### Computed effective hole mass and effective electron mass of crystals that contain oxygen

We calculated the effective hole mass and effective electron mass of 12 crystals that contain oxygen with r2SCAN. The runs were done in VASP. The table below collects the results. The crystal structures were relaxed beforehand with PBEsol. Unlike the other columns, the mean atomic mass comes from the formula.

```
crystal	mean atomic mass (u)	hole mass (mₑ)	electron mass (mₑ)
PbTiO3 (I4/m)	61	1.1	1.07
Ni4SiGeO8 (F-43m)	33	1.5	1.03
AlBO3 (R-3c)	17	1.3	0.95
MgSc2O4 (R3m)	25	1.0	0.80
SiGe2SnO8 (P1)	35	3.4	0.52
LuYSi2O7 (C2)	39	2.6	0.51
AlBiO3 (R-3c)	57	1.0	0.44
LiHgPO4 (Pnma)	43	1.8	0.43
Na2AlGaO4 (Pc)	26	3.1	0.41
Mg2ZnCdS3O (Pm)	42	0.7	0.26
MgCdSn2O6 (R3)	47	2.2	0.26
MgZn2CdO4 (Pm)	41	0.7	0.22
```

Among these crystals, the effective electron mass is largest for PbTiO3 (1.07 mₑ). It is smallest for MgZn2CdO4 (0.22 mₑ). The table gives no clear link between the effective electron mass and the mean atomic mass. For the 3 crystals that contain cadmium, the effective electron mass averages 0.25 mₑ. For the others, it averages 0.68 mₑ. Whether every crystal here can be made is not settled by such calculations. Some of them are known only on paper.